**Mean nearest-neighbour distance, density and formation energy of crystals that contain copper**

For 10 crystals that contain copper, the table reports mean nearest-neighbour distance, density and formation energy as obtained from calculations with PW91. These calculations were carried out in SIESTA. The mean atomic mass is not a calculated result. It follows directly from the chemical formula.

| crystal | structure | mean nearest-neighbour distance (Å) | density (g/cm³) | formation energy (eV/atom) | mean atomic mass (u) |
|---|---|---|---|---|---|
| MgCuO2 | R-3m | 2.1301 | 5.074 | -1.5773 | 29.96 |
| Na3CuCl4 | P-43m | 2.4854 | 2.129 | -1.6292 | 34.29 |
| Al3CoCu | P3m1 | 2.4417 | 4.700 | -0.4035 | 40.69 |
| RbLaCuO3 | Imm2 | 2.1420 | 5.815 | -1.9032 | 55.99 |
| NiCu | P4/mmm | 2.4861 | 8.995 | 0.0661 | 61.12 |
| Sr2Cu3I2O4 | I4/mmm | 2.3483 | 4.996 | -1.5002 | 62.15 |
| InCuO | Cmme | 2.0274 | 5.966 | -0.4933 | 64.79 |
| InNiCu | P3m1 | 2.5522 | 8.466 | 0.2939 | 79.02 |
| Nb2Cu | P4/mmm | 2.6061 | 7.604 | 0.6574 | 83.12 |
| Cu9Pt2Rh | P4/mmm | 2.6151 | 11.534 | -0.0716 | 88.75 |

The density ranges from 2.129 g/cm³ for Na3CuCl4 to 11.534 g/cm³ for Cu9Pt2Rh. The data show a tendency for the mean atomic mass and the density to move together. A crystal with a higher mean atomic mass mostly has a higher density. The trend does not hold for Al3CoCu relative to MgCuO2. The mean atomic mass is higher for Al3CoCu (40.69 u) than for MgCuO2 (29.96 u). The density of Al3CoCu (4.700 g/cm³) is nonetheless lower than that of MgCuO2 (5.074 g/cm³). Al3CoCu is less dense than MgCuO2 despite its heavier atoms. The explanation lies entirely in atomic volume. The volume per atom is 14.38 Å³ for Al3CoCu and 9.81 Å³ for MgCuO2. The mean atomic mass is almost identical for NiCu (61.12 u) and Sr2Cu3I2O4 (62.15 u). The density, by contrast, is 8.995 g/cm³ for NiCu and 4.996 g/cm³ for Sr2Cu3I2O4.